Crystals that contain antimony: effective electron mass, band gap and effective hole mass

The table holds effective electron mass, band gap and effective hole mass for 13 crystals that contain antimony. The values come from HSE06 calculations run in VASP 6.6.1. These results say nothing about whether all the crystals can be made, and some are purely hypothetical.

```
crystal,structure,electron mass (mₑ),band gap (eV),hole mass (mₑ)
Be2SiSnSbAs3,P1,0.282,0.9,0.185
Sr2MgSb2,Cmc2_1,0.293,1.4,0.433
Be2SiSnSb3As,P1,0.257,0.6,0.170
AlIn6Sb7,R3,0.031,0.6,0.079
Cu3AgSb4S8,Pm,0.383,1.6,1.821
SbNO,I2_12_12_1,0.460,2.6,3.613
AgSbSeS,R3m,0.208,0.5,0.242
In6SbAsP4,C222,0.056,0.8,0.132
HfIrSb,half-Heusler,0.300,1.8,0.296
MgGeSb2,I-42d,0.074,0.9,0.140
Al6SbAs4P,P3m1,0.384,1.2,0.290
Al2SbAs,P3m1,0.131,1.0,0.254
B4SbP3,I-42m,0.298,1.7,0.272
```

Crystals with a larger effective hole mass mostly have a larger band gap as well. AgSbSeS and In6SbAsP4 do not fit. The effective hole mass is larger for AgSbSeS (0.242 mₑ against 0.132 mₑ), while the band gap of AgSbSeS is smaller (0.5 eV against 0.8 eV). Band gap ranges from 0.5 eV for AgSbSeS to 2.6 eV for SbNO.